# The band gaps of crystals that contain phosphorus

Below you will find 7 crystals that contain phosphorus. Their band gaps were calculated with r2SCAN+D3(BJ)-ATM, and the unnamed code was the program used. As a preparation step, all crystal structures were relaxed with PBE+D3(BJ). The column with the mean atomic mass is worked out from the formula and is not an output of the calculations.

```
crystal,band gap (eV),mean atomic mass (u)
PH4F (P6_3mc),5.9,9.00
AsP3H16F4 (Cm),5.8,10.83
AsPH8F2 (Cm),5.7,12.66
As3PH16F4 (Cm),5.6,14.49
CaPTe3 (R-3),1.7,90.77
Sb2PI2Cl (Pmc2_1),0.6,93.96
ScCuPCl (R3m),0.0,43.73
```

Looking down the column, PH4F has the largest band gap in the table (5.9 eV), while ScCuPCl has the smallest (0.0 eV). As a general pattern, the mean atomic mass tends to be lower where the band gap is larger. Some crystals may not follow it. Looking closely, CaPTe3 and ScCuPCl do not fit the pattern. The band gap is 1.7 eV for CaPTe3 and 0.0 eV for ScCuPCl, while the mean atomic mass is 90.77 u for CaPTe3 and 43.73 u for ScCuPCl, so the mean atomic mass of CaPTe3 is higher.